Calculated values of substitution energy and distance to the site's neighbours are given for 20 tantalum-doped crystals. All calculations were carried out in MACE 0.3.16 at the MACE-MPA-0 level.

\begin{tabular}{lrrrr}
\hline
crystal & crystal structure & defect & substitution energy (eV) & mean distance to neighbours (Å) \\
\hline
Ir3RuO8 & Cmmm & Ta-doped, cell of 24 atoms & -5.80 & 2.00 \\
LaSbO4 & Pbcn & Ta-doped, cell of 48 atoms & -5.12 & 2.02 \\
KNbO3 & Amm2 & Ta-doped, cell of 40 atoms & -1.03 & 2.04 \\
Ca3VAs2C & P-6m2 & Ta-doped, cell of 28 atoms & -0.66 & 2.16 \\
ZrNbC2 & R-3m & Ta-doped, cell of 28 atoms & -0.31 & 2.25 \\
NbNi3 & Pmmn & Ta-doped, cell of 32 atoms & -0.26 & 2.61 \\
Nb3ReSe8 & – & Ta-doped, sheet, cell of 36 atoms & -0.23 & 2.60 \\
Nb2C & CdI2 type & Ta-doped, cell of 27 atoms & -0.17 & 2.18 \\
TiNbB2 & Amm2 & Ta-doped, cell of 28 atoms & 0.08 & 2.43 \\
Ti & fcc & Ta-doped, cell of 27 atoms & 0.21 & 2.91 \\
Ti3Al & P6\_3/mmc & Ta-doped, −2.25\% biaxial strain in the (0001) plane, cell of 24 atoms & 0.24 & 2.83 \\
TiSiO4 & Cmmm & Ta-doped, cell of 24 atoms & 0.31 & 1.98 \\
MgGeAs2 & I-42d & Ta-doped, cell of 32 atoms & 0.39 & 2.48 \\
ZrHf3C4 & R-3m & Ta-doped, cell of 32 atoms & 0.52 & 2.29 \\
TiAl3 & I4/mmm & Ta-doped, cell of 32 atoms & 0.54 & 2.81 \\
ZrSiO4 & I-4m2 & Ta-doped, −3.6\% biaxial strain in the (001) plane, cell of 30 atoms & 0.95 & 1.92 \\
Hf2CO & R-3m & Ta-doped, cell of 28 atoms & 1.40 & 2.28 \\
ZrPd7As2 & I4/mmm & Ta-doped, cell of 50 atoms & 1.51 & 2.81 \\
Zr3CN2 & P-3m1 & Ta-doped, cell of 24 atoms & 1.57 & 2.23 \\
ZrHf3O8 & Pmm2 & Ta-doped, cell of 24 atoms & 2.07 & 1.94 \\
\hline
\end{tabular}

The substitution energies range from -5.80 eV for Ta-doped Ir3RuO8 to 2.07 eV for Ta-doped ZrHf3O8. For the crystals listed here, the distance to the site's neighbours and the substitution energy appear to be unrelated. A comparison of Ta-doped LaSbO4 and Ta-doped KNbO3 shows that a similar distance to the site's neighbours (2.02 Å, 2.04 Å) does not imply a similar substitution energy (-5.12 eV, -1.03 eV).